### Table of lattice parameter a and density for crystals of space group P4/mmm that contain aluminium

For each of 8 crystals of space group P4/mmm that contain aluminium, the table gives the lattice parameter a and density as calculated with BLYP in VASP.

```
crystal   a (Å)  density (g/cm³)
Sc3AlN4  3.1761              4.0
TiTaAl2  2.8632              6.9
Ti3Al2W  3.2799              6.3
TiNbAl2  2.8700              4.7
TiAl     2.8479              3.7
TiAl2W   2.7878              7.3
NbAl     2.8647              5.7
TiAl2Mo  2.7894              5.0
```

Of the crystals in the table, Ti3Al2W has the largest lattice parameter a, at 3.2799 Å, and TiAl2W has the smallest lattice parameter a, at 2.7878 Å. In this table, the density and the lattice parameter a show no clear relation.

BLYP usually gives volumes slightly larger than measured, and so densities slightly too low.